**Computed mean nearest-neighbour distance and surface energy of films with (100) faces**

Calculations with PET-OMAD-S in UPET gave mean nearest-neighbour distance and surface energy for 19 films with (100) faces. The table collects the results.

| crystal | crystal structure | film | mean nearest-neighbour distance (Å) | surface energy (J/m²) |
|---|---|---|---|---|
| Mg2SeS(100) | Pmmn | 5.6 Å | 2.55 | 1.0 |
| Al2GaAs3(100) | Imm2 | 4.1 Å | 2.41 | 0.6 |
| ZrHfN(100) | Pmn2_1 | 8.2 Å | 2.13 | 2.2 |
| Hf3CN2(100) | C2/m | 4.9 Å | 2.21 | 3.7 |
| InAu3(100) | Pmmn | 9.4 Å | 2.90 | 0.8 |
| BaZrS3(100) | Pnma | 3.5 Å | 2.56 | 0.9 |
| CoNiSi2(100) | P2_1 | 13.4 Å | 2.26 | 2.0 |
| AlGa(100) | C2/m | 4.7 Å | 2.84 | 0.7 |
| Pt2SiGe(100) | Pmn2_1 | 3.7 Å | 2.42 | 1.2 |
| AlGa2As2P(100) | I-4m2 | 4.0 Å | 2.35 | 0.6 |
| AlSnBrN2(100) | I-4m2 | 3.7 Å | 1.94 | 0.4 |
| TeSe(100) | C2 | 11.1 Å | 2.67 | 0.5 |
| Zn5TeSe2S2(100) | Imm2 | 6.0 Å | 2.36 | 0.4 |
| Ti2Mo2CN(100) | I-4m2 | 8.4 Å | 2.01 | 2.1 |
| NbGa3(100) | I4/mmm | 5.7 Å | 2.66 | 1.6 |
| Si4GeC(100) | Imm2 | 7.2 Å | 2.13 | 1.2 |
| TiTaSi4(100) | Amm2 | 5.3 Å | 2.49 | 2.1 |
| Zr2TaGe2(100) | P4/mbm | 3.5 Å | 2.71 | 2.4 |
| PdPt(100) | C2/m | 4.6 Å | 2.71 | 1.7 |

Across this table, knowing the mean nearest-neighbour distance of a crystal says little about its surface energy. The 3 crystals that contain carbon have a mean surface energy of 2.3 J/m². For the others the mean is 1.2 J/m².